Calculated effective electron mass and maximum zone-centre phonon frequency without LO shift of crystals that contain mercury

Calculations with r2SCAN+D3(BJ) in VASP were carried out for 8 crystals that contain mercury. The table gives the resulting effective electron mass and maximum zone-centre phonon frequency without LO shift.

```
crystal	structure	electron mass (mₑ)	max. phonon at Γ, no LO shift (cm⁻¹)
HgCl	I4/mmm	0.6	266.19
HgO	Pnma	1.2	579.88
HgBr	I4/mmm	0.4	209.95
HgI	I4/mmm	0.2	185.20
Hg2ICl	I4mm	0.3	245.49
HgSe	P3_221	0.6	221.72
HgH3CSO3	C2/c	0.6	3168.55
HgBr2	Cmc2_1	0.4	234.62
```

The maximum zone-centre phonon frequency without LO shift ranges from 185.20 cm⁻¹ for HgI to 3168.55 cm⁻¹ for HgH3CSO3. Crystals with a higher maximum zone-centre phonon frequency without LO shift tend to have a larger effective electron mass as well, although the relation is not strict. One departure from the trend concerns Hg2ICl and HgSe. With a maximum zone-centre phonon frequency without LO shift of 245.49 cm⁻¹, Hg2ICl lies above HgSe at 221.72 cm⁻¹, but its effective electron mass, 0.3 mₑ, is smaller than that of HgSe, 0.6 mₑ. Descending one group of the periodic table gives the series HgCl 266.19 cm⁻¹, HgBr 209.95 cm⁻¹, HgI 185.20 cm⁻¹. The maximum zone-centre phonon frequency without LO shift decreases steadily along it.